## Volume per atom, density of states near the Fermi level, density and formation energy across a set of crystals that contain silicon

The table lists volume per atom, density of states near the Fermi level, density and formation energy for 8 crystals that contain silicon, all calculated with AM05 in VASP 6.6.1.

```
crystal      structure  volume per atom (Å³)  DOS within 0.2 eV of the Fermi level (states/eV per atom)  density (g/cm³)  formation energy (eV/atom)
HfMoSi           P-62m                 16.05                                                       1.02           10.434                      -0.705
NbPtSi2           Pmmm                 14.31                                                       0.57            9.981                      -0.590
Pd2SiGe         P4/mmm                 14.59                                                       0.43            8.920                      -0.397
HfNiSi2         Pmn2_1                 13.71                                                       0.28            8.885                      -0.698
Co2Si         P6_3/mmc                 10.25                                                       0.90            7.880                      -0.507
Ti3Co3Si2Ge        P-6                 12.76                                                       0.78            6.496                      -0.817
ZrNiSi2         Pmn2_1                 13.98                                                       0.29            6.121                      -0.769
TiNiSi2         Pmn2_1                 12.61                                                       0.35            5.355                      -0.676
```

At the top of the range, HfMoSi reaches a volume per atom of 16.05 Å³. At the bottom stands Co2Si with 10.25 Å³. In most cases, the density is higher where the volume per atom is larger. Against the trend, the density of ZrNiSi2 (6.121 g/cm³) is lower than that of Co2Si (7.880 g/cm³), even though the volume per atom of ZrNiSi2 is larger, 13.98 Å³ against 10.25 Å³. Formula used: density = mean atomic mass / volume per atom, times 1.6605 to convert from u/Å³ to g/cm³. Down the group, the volume per atom shows no steady trend: TiNiSi2 12.61 Å³, ZrNiSi2 13.98 Å³, HfNiSi2 13.71 Å³.